## Table: formation energies of crystals of three elements

The table below lists the formation energies of 6 crystals of three elements, calculated with r2SCAN+rVV10 in the unnamed plane-wave code. Note the mean atomic mass column: it comes straight from the formula rather than from the calculations.

| crystal | mean atomic mass (u) | formation energy (eV/atom) |
|---|---|---|
| Ge3N2O3 (Cmcm) | 36.7 | -0.968 |
| CaZnO2 (P-4m2) | 34.4 | -2.318 |
| Nb2AlN (P6_3/mmc) | 56.7 | -0.863 |
| Sc3InN4 (Pmmm) | 38.2 | -1.677 |
| Ga4GeTe7 (P-3m1) | 103.7 | -0.190 |
| ZrSiO4 (I4_1/a) | 30.6 | -3.428 |

If the crystals are compared in pairs, the one with the higher formation energy usually also has the higher mean atomic mass. The trend does not hold everywhere. Compare Ge3N2O3 and Sc3InN4, with a formation energy of -0.968 eV/atom and -1.677 eV/atom respectively. Although Ge3N2O3 has the higher formation energy, its mean atomic mass of 36.7 u is lower than the 38.2 u found for Sc3InN4. Averaged over the 3 crystals that contain oxygen, the formation energy is -2.238 eV/atom. The remaining crystals average -0.910 eV/atom. The highest formation energy here is that of Ga4GeTe7, -0.190 eV/atom, and the lowest is found for ZrSiO4, -3.428 eV/atom.